### Tabulated volume per atom, maximum atomic spin moment and band gap on the k-point mesh of crystals of space group P4/mmm

The table below lists the volume per atom, maximum atomic spin moment and band gap on the k-point mesh of 10 crystals of space group P4/mmm, calculated with PBE+U in VASP. Zero stands for any gap under 0.1 eV. Unlike the other columns, the mean atomic mass is obtained from the formula rather than from the calculations.

| crystal | volume per atom (Å³) | max. spin moment of an atom (μB) | mean atomic mass (u) | gap on the k-point mesh (eV) |
|---|---|---|---|---|
| MgNi4O5 | 9.4 | 1.8 | 34 | 2.56 |
| RbKFe2F6 | 14.9 | 3.8 | 35 | 3.61 |
| K3Mn2ZnF9 | 15.1 | 4.7 | 31 | 2.25 |
| Gd8TeS3O8 | 18.5 | 6.8 | 80 | 1.35 |
| Cs2CaV4O12 | 18.6 | 0.0 | 37 | 2.65 |
| Gd2Ga8Co | 18.6 | 6.9 | 85 | 0.00 |
| Gd2MnGa8 | 19.1 | 6.9 | 84 | 0.00 |
| Cs4NiCuF8 | 19.6 | 1.9 | 58 | 0.19 |
| Gd4Mn3Ga8Sn8 | 21.6 | 7.0 | 100 | 0.00 |
| Eu2In8Pd | 26.1 | 6.7 | 121 | 0.00 |

Crystals with a larger band gap on the k-point mesh tend to have a smaller maximum atomic spin moment. RbKFe2F6 and MgNi4O5 run against this tendency. RbKFe2F6 has the larger band gap on the k-point mesh of the two (3.61 eV and 2.56 eV), while its maximum atomic spin moment is larger (3.8 μB and 1.8 μB). The mean maximum atomic spin moment is 6.9 μB among the 4 crystals that contain gadolinium and 3.1 μB among the others. Of all entries, Gd4Mn3Ga8Sn8 shows the largest maximum atomic spin moment and Cs2CaV4O12 the smallest, with values of 7.0 μB and 0.0 μB.